Using r2SCAN in VASP, the density, density of states near the Fermi level and mean nearest-neighbour distance were calculated for 10 crystals of space group Pmma, and these values make up the table below. The mean atomic mass in the table is not a result of the calculations, since it follows directly from the chemical formula.

| crystal | density (g/cm³) | DOS within 0.2 eV of the Fermi level (states/eV per atom) | mean atomic mass (u) | mean nearest-neighbour distance (Å) |
|---|---|---|---|---|
| Te | 6.467 | 0.53 | 127.60 | 3.0710 |
| IrW | 20.884 | 0.59 | 188.03 | 2.7262 |
| IrMo | 16.182 | 0.66 | 144.09 | 2.7160 |
| YInCo2 | 7.355 | 0.68 | 80.40 | 2.5967 |
| HfNiSi2 | 8.154 | 0.36 | 73.34 | 2.4198 |
| ZrHfN2 | 10.487 | 0.26 | 74.43 | 2.2765 |
| NbWPC | 10.091 | 0.47 | 79.93 | 2.2595 |
| TaNbN2 | 11.770 | 0.16 | 75.47 | 2.2080 |
| NbWCN | 11.943 | 0.20 | 75.69 | 2.1631 |
| VWN2 | 11.588 | 0.48 | 65.70 | 2.1168 |

Crystals with a larger mean nearest-neighbour distance tend to have a higher mean atomic mass as well, although this is a general tendency and not a strict rule. Not all crystals fit this pattern, as the case of HfNiSi2 and NbWCN shows: the mean nearest-neighbour distance of HfNiSi2 is larger (2.4198 Å against 2.1631 Å), while its mean atomic mass is lower (73.34 u against 75.69 u). The mean nearest-neighbour distance ranges from 2.1168 Å for VWN2, which has the smallest mean nearest-neighbour distance, up to 3.0710 Å for Te, which has the largest mean nearest-neighbour distance.